Crystals of three elements: density, volume per atom and band gap

The table below covers 10 crystals of three elements. The density, volume per atom and band gap in it were calculated with PBE+SOC, using the unnamed code. The mean atomic mass is set by the formula alone, and the calculations don't enter into it.

\begin{tabular}{lrrrrr}
\hline
crystal & structure & mean atomic mass (u) & density (g/cm³) & volume per atom (Å³) & band gap (eV) \\
\hline
TaMo2N3 & P-3m1 & 69.15 & 11.091 & 10.35 & 0.000 \\
TaMo2N3 & P6\_3/mmc & 69.15 & 11.089 & 10.35 & 0.000 \\
Hf3TiO8 & I-42m & 59.28 & 8.808 & 11.17 & 3.408 \\
HfTi2N3 & P2\_1/m & 52.71 & 8.434 & 10.38 & 0.000 \\
HfTi2N3 & P2/m & 52.71 & 8.421 & 10.39 & 0.000 \\
Zr3TiO8 & I-42m & 37.46 & 5.500 & 11.31 & 3.406 \\
AlGaO3 & R32 & 28.94 & 5.111 & 9.40 & 3.768 \\
CsSnF3 & cubic perovskite & 61.72 & 4.619 & 22.19 & 1.438 \\
Al2GaSb3 & P3m1 & 81.49 & 4.496 & 30.10 & 0.188 \\
Si3GeC2 & P3m1 & 30.15 & 3.816 & 13.12 & 0.000 \\
\hline
\end{tabular}

A crystal with a higher density here usually has a smaller volume per atom, though it isn't a strict rule. Not every crystal fits, though. Hf3TiO8 has a density of 8.808 g/cm³ against 5.111 g/cm³ for AlGaO3, but its volume per atom, at 11.17 Å³, is larger than the 9.40 Å³ of AlGaO3. The density of Hf3TiO8 is higher than that of AlGaO3, even with a larger volume per atom. That comes down entirely to mass: the atoms of Hf3TiO8 average 59.28 u, while those of AlGaO3 average 28.94 u.